Computed values of band gap, density and lattice parameter a, crystals of space group Imm2

For 8 crystals of space group Imm2, we calculated the band gap, density and lattice parameter a with revPBE, using GPAW 26.7.0. The results are collected in the following table.

```
crystal     band gap (eV)  density (g/cm³)  a (Å)
AlGaInN3              1.1             6.59  3.085
YAlGaN3               1.3             5.56  3.123
In3SbAsP              0.0             5.09  4.452
ScAlGaN3              1.7             5.01  3.045
Al2GaSb2As            0.4             4.31  4.328
Al3SbAsP              1.2             3.41  4.138
Al3As2P               1.6             3.15  4.024
Si3Ge                 0.5             3.02  3.926
```

Crystals with a larger lattice parameter a mostly have a smaller band gap. An exception: Al3As2P has a lattice parameter a of 4.024 Å and AlGaInN3 one of 3.085 Å, so the lattice parameter a of Al3As2P is larger. Even so, the band gap of Al3As2P (1.6 eV) is larger than that of AlGaInN3 (1.1 eV). Splitting the table helps here: the 3 crystals that contain nitrogen have an average lattice parameter a of 3.084 Å, the other crystals one of 4.174 Å. In3SbAsP has the largest lattice parameter a of all entries (4.452 Å), while ScAlGaN3 has the smallest (3.045 Å).